This exercise uses 9 crystals of three elements. Their effective electron mass and band gap come from calculations with GLLB-SC in GPAW. The crystal structures were relaxed beforehand with r2SCAN+D3(BJ). Unlike the other values, the mean atomic mass follows directly from the formula.

```
crystal	structure	mean atomic mass (u)	electron mass (mₑ)	band gap (eV)
BeBrCl	Ima2	41.5	0.5	9.4
B4PN3	R-3m	14.5	0.8	4.5
C4S3Cl4	P-1	26.0	2.4	3.3
Hg2ICl	I4mm	140.9	0.3	2.7
SiGe3S8	I-42m	41.9	0.3	2.3
ZnSn3O4	I4mm	60.7	0.4	2.2
BiSbS3	Cm	85.4	0.3	1.8
ZrPtS4	P2/m	69.1	0.4	1.2
B2PN	P-6m2	16.7	0.1	0.7
```

The effective electron mass ranges from 0.1 mₑ for B2PN to 2.4 mₑ for C4S3Cl4. The effective electron mass and the band gap mostly rise together. A crystal with a larger effective electron mass usually has a larger band gap. The trend fails for ZrPtS4 and Hg2ICl. Their effective electron mass values are 0.4 mₑ and 0.3 mₑ. Their band gap values are 1.2 eV and 2.7 eV. The band gap of ZrPtS4 is smaller, although its effective electron mass is larger. C4S3Cl4 and BeBrCl give a second exception. C4S3Cl4 has the larger effective electron mass, 2.4 mₑ against 0.5 mₑ. Yet its band gap is smaller, at 3.3 eV against 9.4 eV for BeBrCl. The mean effective electron mass is 1.1 mₑ for the 3 crystals that contain chlorine. For the others it is 0.4 mₑ.